**Computed mean nearest-neighbour distance and density of selected crystals that contain phosphorus**

The mean nearest-neighbour distance and density shown for the following 17 crystals that contain phosphorus were obtained by calculation, with PBE+D3 as the method and CP2K 2026.2 as the code. Unlike the other columns, the mean atomic mass is taken from the formula, not calculated.

| crystal | structure | mean nearest-neighbour distance (Å) | density (g/cm³) | mean atomic mass (u) |
|---|---|---|---|---|
| SrLiIn3P4 | P-43m | 2.59 | 3.9 | 62.55 |
| In4B4As3P5 | Pmm2 | 2.21 | 4.9 | 55.13 |
| In3AsP2 | Imm2 | 2.58 | 4.9 | 80.22 |
| Na5PH2 | P4/mmm | 2.43 | 1.4 | 18.49 |
| In5AsP4 | R3m | 2.58 | 4.8 | 77.29 |
| In8AsP7 | R3 | 2.56 | 5.2 | 75.64 |
| Cu3AsP2Cl2 | Fmm2 | 2.29 | 4.1 | 49.80 |
| AlBP2 | P1 | 2.08 | 2.6 | 24.93 |
| AlGa5PN5 | P3m1 | 2.00 | 5.1 | 39.72 |
| AlPO4 | I-4 | 1.58 | 2.3 | 20.33 |
| Zn3P2 | Pn-3m | 2.45 | 4.8 | 51.62 |
| Ga6As3P2N | P31m | 2.24 | 4.9 | 59.92 |
| Li5PH2 | P4/mmm | 2.04 | 1.1 | 8.46 |
| SrLiAl3P4 | P-43m | 2.41 | 2.5 | 33.27 |
| AlGaSbP | P3m1 | 2.46 | 4.1 | 62.36 |
| Ga2In2SbP3 | Cmm2 | 2.49 | 4.8 | 72.97 |
| GaInSbP | R3m | 2.50 | 5.0 | 84.32 |

Crystals with a higher density tend to have a higher mean atomic mass as well. Compare AlGa5PN5 with SrLiIn3P4: the density is 5.1 g/cm³ for AlGa5PN5 and 3.9 g/cm³ for SrLiIn3P4, so AlGa5PN5 has the higher density. Its mean atomic mass, however, is lower, 39.72 u against 62.55 u. The lower density of SrLiIn3P4 comes from the room its atoms occupy: 26.5 Å³ per atom, against 12.8 Å³ for AlGa5PN5. This outweighs their greater mass, because density is mean atomic mass over volume per atom. In4B4As3P5 and In5AsP4 likewise depart from the pattern. The density is higher for In4B4As3P5 (4.9 g/cm³) than for In5AsP4 (4.8 g/cm³), whereas the mean atomic mass is lower for In4B4As3P5 (55.13 u) than for In5AsP4 (77.29 u). For AlGa5PN5 and GaInSbP, the density is almost the same (5.1 g/cm³ against 5.0 g/cm³), whereas the mean atomic mass differs clearly (39.72 u against 84.32 u).